**Calculated change in volume per atom and gap between filled and empty levels of point defects in crystals that contain oxygen**

Listed below are the calculated change in volume per atom and gap between filled and empty levels of 17 point defects in crystals that contain oxygen. The calculations were done with PBEsol in the unnamed code.

| crystal | crystal structure | defect | change in volume (%) | gap between filled and empty levels (eV) |
|---|---|---|---|---|
| NaInRe2O8 | I-4 | N-doped, cell of 24 atoms | -13.286 | 0.000 |
| ZnCdO2 | Pmn2_1 | Cu-doped, cell of 32 atoms | -0.301 | 0.000 |
| Ta2O5 | Cmmm | 3.33% Se | -0.184 | 1.454 |
| Ca3SnO | Pm-3m | Sb-doped, cell of 40 atoms | -0.051 | 0.000 |
| HfW2O8 | P-3m1 | Mo-doped, cell of 33 atoms | 0.053 | 3.572 |
| HfO2 | Pbca | N-doped, cell of 48 atoms | 0.287 | 0.441 |
| SrRu2O6 | P-31m | Ir-doped, cell of 27 atoms | 0.694 | 0.076 |
| LaN3O6 | R3m | Sr-doped, cell of 50 atoms | 0.749 | 0.000 |
| Mg2SiO4 | P-3m1 | 6.25% N | 0.891 | 0.447 |
| MgZn4O5 | I4/mmm | Ga-doped, cell of 50 atoms | 0.956 | 0.000 |
| SrSiO3 | cubic perovskite | H-doped, cell of 40 atoms | 1.644 | 0.039 |
| ZrO2 | P4_2/nmc | Au-doped, cell of 48 atoms | 1.993 | 0.393 |
| ScInSi2O7 | C2 | Ga-doped, cell of 33 atoms | 2.377 | 0.247 |
| MgZnSi2O6 | R3 | In-doped, cell of 40 atoms | 3.947 | 0.000 |
| Al2Ga2SnO8 | C2/m | 4.17% Cl | 4.633 | 0.000 |
| HfSiO4 | Cmmm | 6.25% P | 5.052 | 0.435 |
| LiNbO3 | R-3 | P-doped, cell of 40 atoms | 6.639 | 0.623 |

No clear trend links the change in volume per atom to the gap between filled and empty levels in this table.